Collected below are the band gap and ionisation energy of 15 films that contain oxygen, obtained from LDA calculations carried out with GPAW. Geometries were taken from an earlier relaxation with r2SCAN.

| crystal | crystal structure | film | band gap (eV) | ionisation energy (eV) |
|---|---|---|---|---|
| SiGeO4(010) | Cmmm | 9.2 Å | 1.99 | 7.72 |
| HfSnO4(100) | Cmmm | 13.5 Å | 1.45 | 7.80 |
| Na3BiO4(010) | P2/c | 13.4 Å | 1.04 | 5.06 |
| TiO2(001) | Pbcn | 9.8 Å | 2.46 | 7.28 |
| Ga2O3(0001) | R-3c | 6.7 Å | 3.04 | 7.29 |
| ZnO(110) | zinc blende | 8.0 Å | 1.20 | 6.25 |
| SiO2(001) | rutile | 9.4 Å | 2.59 | 6.98 |
| HfO2(001) | rutile | 8.0 Å | 3.15 | 5.53 |
| AlPO4(110) | C222_1 | 10.2 Å | 5.16 | 8.34 |
| NbBiO4(110) | Cmc2_1 | 7.6 Å | 2.22 | 7.07 |
| PbO2(010) | Pbcn | 8.9 Å | 0.24 | 7.33 |
| SrSO3(010) | P2_1/m | 10.5 Å | 3.93 | 6.01 |
| KClO3(11-20) | R3m | 17.1 Å | 5.21 | 6.47 |
| Al4GeO8(001) | C2/m | 7.6 Å | 1.86 | 6.88 |
| PbSO3(010) | P2_1/m | 5.4 Å | 3.20 | 6.14 |

No clear relation between ionisation energy and band gap emerges from this table. Of the crystals listed, KClO3(11-20) has the largest band gap, at 5.21 eV, and PbO2(010) the smallest, at 0.24 eV.